**Calculated change in volume per atom, distance to the site's neighbours and substitution energy for a set of point defects in crystals that contain sulfur**

For 7 point defects in crystals that contain sulfur, the change in volume per atom, distance to the site's neighbours and substitution energy given below were computed with CP2K 2026.2 at the PBE+D3(BJ) level.

```
crystal    crystal structure                      defect  change in volume (%)  mean distance to neighbours (Å)  substitution energy (eV)
Zn6SeS5                 P3m1  Al-doped, cell of 36 atoms                 1.419                            2.293                      1.03
Cd4TeSe2S               P3m1  Hg-doped, cell of 32 atoms                 0.224                            2.664                      0.89
Sn3SeS5                 P3m1  Te-doped, cell of 36 atoms                 2.096                            2.874                      0.82
BiSb3Te5S                R3m  As-doped, cell of 40 atoms                −1.385                            2.794                      0.72
Hg2TeS                  P3m1  Ag-doped, cell of 36 atoms                −1.136                            2.669                      0.38
Cd3Se2S                P-3m1  Ga-doped, cell of 24 atoms                −1.052                            2.731                     −0.07
Bi4SeS                 P-3m1  Cl-doped, cell of 36 atoms                 1.704                            3.021                     −0.94
```

The distance to the site's neighbours generally runs counter to the substitution energy, being smaller in crystals whose substitution energy is higher. A counterexample is given by Te-doped Sn3SeS5 and Ag-doped Hg2TeS. With a substitution energy of 0.82 eV, Te-doped Sn3SeS5 exceeds Ag-doped Hg2TeS (0.38 eV) in this respect, but its distance to the site's neighbours, 2.874 Å, is larger than the 2.669 Å found for Ag-doped Hg2TeS. The highest substitution energy in the table, 1.03 eV, belongs to Al-doped Zn6SeS5, and the lowest, −0.94 eV, to Cl-doped Bi4SeS.

All defects are neutral, and their energies refer to the exchange of atoms with the pure elements.